## Summary of computed Drude plasma energy and linear thermal expansion coefficient at 300 K for crystals of the CsCl type

Listed below are the Drude plasma energy and linear thermal expansion coefficient at 300 K of 7 crystals of the CsCl type, each computed at the PBEsol level with VASP 6.6.1.

| crystal | Drude plasma energy (eV) | linear thermal expansion at 300 K (×10⁻⁶/K) |
|---|---|---|
| NbW | 8.370 | 5.4 |
| TaV | 8.386 | 7.3 |
| AlRu | 7.867 | 7.9 |
| TiMo | 8.680 | 8.8 |
| LaZn | 5.067 | 11.4 |
| LuAu | 5.878 | 12.5 |
| KBa | 2.916 | 33.1 |

The largest linear thermal expansion coefficient at 300 K in the set belonged to KBa, at 33.1 ×10⁻⁶/K, while NbW had the smallest linear thermal expansion coefficient at 300 K, at 5.4 ×10⁻⁶/K. On the whole, the linear thermal expansion coefficient at 300 K and the Drude plasma energy moved in opposite directions: crystals whose linear thermal expansion coefficient at 300 K was larger mostly had a lower Drude plasma energy. The trend was broken by TiMo and NbW: although the linear thermal expansion coefficient at 300 K was larger for TiMo (8.8 ×10⁻⁶/K) than for NbW (5.4 ×10⁻⁶/K), the Drude plasma energy of TiMo was higher, at 8.680 eV against 8.370 eV.